**Density of states near the Fermi level, volume per atom, density and Fermi velocity across a set of crystals that contain silver**

Here are 9 crystals that contain silver with their density of states near the Fermi level, volume per atom, density and Fermi velocity. Every value comes from an AM05 calculation in SIESTA.

```
crystal   structure  DOS within 0.2 eV of the Fermi level (states/eV per atom)  volume per atom (Å³)  density (g/cm³)  mean Fermi velocity (×10⁵ m/s)
MgAg      CsCl type                                                       0.29                17.899             6.13                          13.001
Ti2Ag        I4/mmm                                                       0.69                16.662             6.76                           3.284
MgAg3    Cu3Au type                                                       0.28                17.271             8.36                          12.409
CuAg2Sn     Heusler                                                       0.22                17.115             9.65                          11.764
InCuAg2       I-4m2                                                       0.27                16.413             9.97                          13.135
Co2AgRh        P3m1                                                       0.81                12.937            10.55                           3.659
AgPd           P3m1                                                       0.70                15.535            11.45                           4.416
AgRhRu2        P3m1                                                       1.06                14.204            12.07                           3.640
TaAg           Cmmm                                                       0.64                17.063            14.05                           5.848
```

MgAg has the largest volume per atom in the table, 17.899 Å³, while Co2AgRh has the smallest, 12.937 Å³. A larger volume per atom usually comes with a lower density of states near the Fermi level here, with some exceptions. Take MgAg and CuAg2Sn: the volume per atom is larger for MgAg (17.899 Å³ against 17.115 Å³), but the density of states near the Fermi level is higher (0.29 states/eV per atom against 0.22 states/eV per atom). Compare TaAg with InCuAg2 as well. The volume per atom is larger for TaAg, 17.063 Å³ against 16.413 Å³, yet the density of states near the Fermi level of TaAg is higher: 0.64 states/eV per atom against 0.27 states/eV per atom for InCuAg2. With volume per atom values of 17.115 Å³ and 17.063 Å³, CuAg2Sn and TaAg are close. Their densities of states near the Fermi level, 0.22 states/eV per atom and 0.64 states/eV per atom, are far apart.